### Crystals of space group P1 compared by band gap and mean nearest-neighbour distance

Below are band gap and mean nearest-neighbour distance for 11 crystals of space group P1. All values come from PBEsol calculations run in the unnamed plane-wave code.

```
crystal,band gap (eV),mean nearest-neighbour distance (Å)
CoCu2Ag2Rh3,0.00,2.54
Al2GaInN4,1.64,1.93
Si3GeSnC,0.21,2.04
Ta3NbO10,2.98,1.89
Zn4Cd8Te4Se3S5,0.64,2.50
Al3Co8Si5,0.00,2.29
Y5In3O12,3.04,2.18
HfZn3AlGa2,0.00,2.74
GeSnSeS3,1.73,2.28
InAgTeSe,0.00,2.77
InCuTeS,0.00,2.40
```

Band gap and mean nearest-neighbour distance mostly change in opposite directions, with larger band gaps going along with smaller mean nearest-neighbour distances. Zn4Cd8Te4Se3S5 and Al3Co8Si5 go against this. Zn4Cd8Te4Se3S5 has the larger band gap (0.64 eV against 0.00 eV), yet its mean nearest-neighbour distance, 2.50 Å, is larger than that of Al3Co8Si5, 2.29 Å.